The band gap, ionisation energy and electron affinity of 8 films with (11-20) faces are shown below. They were computed with Quantum ESPRESSO at the PBE+D3 level. The calculations used structures relaxed beforehand with PBEsol.

```
crystal          crystal structure    film  band gap (eV)  ionisation energy (eV)  electron affinity (eV)
In2AsN(11-20)                 P3m1   7.7 Å           0.40                   4.896                   4.496
CdHgTeSe(11-20)                R3m   8.9 Å           0.82                   5.227                   4.407
Al2PN(11-20)                   R3m   8.6 Å           0.69                   4.970                   4.277
AlInO3(11-20)                  R3m   9.7 Å           1.41                   5.679                   4.269
GaInSb2(11-20)                P3m1   8.9 Å           0.94                   4.734                   3.792
LiAlS2(11-20)                  R3m  11.3 Å           2.24                   5.946                   3.707
Mg3P2(11-20)                 P-3m1  12.4 Å           0.97                   4.293                   3.323
LiAlO2(11-20)                 R-3m   8.4 Å           3.54                   5.799                   2.264
```

The table shows a tendency. The larger the electron affinity, the smaller the band gap, in most cases. CdHgTeSe(11-20) and Al2PN(11-20) are an exception. CdHgTeSe(11-20) has the larger electron affinity (4.407 eV against 4.277 eV). Yet its band gap is larger, at 0.82 eV against 0.69 eV. LiAlO2(11-20) has the largest band gap in the table (3.54 eV). The smallest belongs to In2AsN(11-20) (0.40 eV). The 4 crystals that contain aluminium have a mean band gap of 1.97 eV. The others have a mean of 0.78 eV.